Listed below are the elastic constant C12, minimum optical phonon frequency and formation energy of 7 crystals of space group R3m that contain arsenic. None of the values is taken from experiment: each was calculated with PET-MAD-S 1.6, with UPET used for the runs.

| crystal | C12 (GPa) | min. optical phonon at Γ (cm⁻¹) | formation energy (eV/atom) |
|---|---|---|---|
| GaIn6Sb2As5 | 35.1 | 22.99 | -0.31 |
| B4SbAs2P | 61.1 | 93.06 | -0.02 |
| AlInB2As4 | 38.9 | 42.54 | 0.00 |
| Hg2AsF | 64.4 | 17.54 | -0.45 |
| Li2AlCuAs2 | 34.6 | 76.27 | -0.56 |
| GaIn4Sb2As3 | 33.4 | 28.40 | -0.28 |
| Al5As4P | 42.6 | 53.32 | -0.63 |

At one end of the range lies B4SbAs2P, whose minimum optical phonon frequency of 93.06 cm⁻¹ is the highest in the table. At the other end lies Hg2AsF, with 17.54 cm⁻¹. The minimum optical phonon frequency and the formation energy appear to vary independently of each other in this set. A mean minimum optical phonon frequency of 31.31 cm⁻¹ is obtained for the 3 crystals that contain indium, and one of 60.05 cm⁻¹ for the rest. The calculations do not decide whether all the crystals can be made, and some of them have not been made at all.